We report the formation energy and volume per atom of 20 crystals that contain tin. Each value was calculated with PBE, as implemented in VASP.

| crystal | formation energy (eV/atom) | volume per atom (Å³) |
|---|---|---|
| Ta3Mn3Sn2 (P-6m2) | 0.12 | 16.9 |
| MgIr2Sn (Heusler) | −0.32 | 16.1 |
| Dy2Ni2Sn (P4/mbm) | −0.60 | 19.8 |
| Er2Ni3Sn5 (Ibam) | −0.41 | 20.6 |
| SiSn (wurtzite) | 0.16 | 27.9 |
| V2Pd2RhSn (P-3m1) | −0.18 | 15.8 |
| Er4TmNi2Sn (I4/mcm) | −0.47 | 23.8 |
| DyMn6Ge2Sn4 (P6/mmm) | −0.21 | 16.6 |
| Ag3Au3Sn2 (Amm2) | −0.05 | 19.6 |
| ScV6Sn6 (P6/mmm) | −0.20 | 18.4 |
| SiSn7 (P-43m) | 0.06 | 34.4 |
| Mn3Cu3Sn2 (P-6m2) | 0.11 | 14.7 |
| La2FeMoSn2 (P-4m2) | −0.19 | 25.6 |
| SiGe4SnN8 (R3m) | 0.03 | 10.5 |
| SnSb7 (R-3) | 0.11 | 30.5 |
| In2Ni3Sn2 (C2/m) | 0.04 | 18.7 |
| Mg2Zn2SnO5 (R3m) | −1.77 | 13.4 |
| Ge2SnTeSe2 (Immm) | −0.21 | 26.1 |
| Si4GeSn2 (R3m) | 0.16 | 24.9 |
| CdSnSe2 (R-3m) | −0.45 | 25.8 |

Across these crystals, the formation energy does not follow the volume per atom in any clear way. Averaged over the 4 crystals that contain silicon, the formation energy is 0.10 eV/atom, against −0.29 eV/atom for the other crystals.